Calculated work function and density of states near the Fermi level for films with (010) faces

The table lists 7 films with (010) faces with their work function and density of states near the Fermi level. Every value comes from my r2SCAN calculations in VASP. The structures themselves come from an earlier relaxation with PBEsol.

```
crystal        crystal structure    film  work function (eV)  DOS within 0.2 eV of the Fermi level (states/eV per atom)
ZrHfTiN3(010)               Imm2   4.4 Å                2.55                                                       0.48
Ti4CN3(010)                 C2/m   6.0 Å                3.50                                                       0.50
Al2CoNi(010)              Pmc2_1   9.8 Å                4.29                                                       0.49
Ni2SiGe(010)              Pmc2_1   5.6 Å                4.46                                                       0.62
NbMo2(010)                  Fmmm  11.3 Å                4.53                                                       0.67
Pd3P(010)                   Pnma   3.7 Å                4.55                                                       0.77
Ni2Ge(010)                  Pnma   3.8 Å                4.77                                                       1.07
```

I get the largest work function for Ni2Ge(010) (4.77 eV) and the smallest work function for ZrHfTiN3(010) (2.55 eV). As far as I can see, density of states near the Fermi level and work function tend to rise together here. Compare Ti4CN3(010) with Al2CoNi(010). The density of states near the Fermi level of Ti4CN3(010) is 0.50 states/eV per atom, that of Al2CoNi(010) 0.49 states/eV per atom, but the work function of Ti4CN3(010), 3.50 eV, is smaller than that of Al2CoNi(010), 4.29 eV. For the 3 crystals that contain nickel I get a mean work function of 4.51 eV, against 3.78 eV for all the others.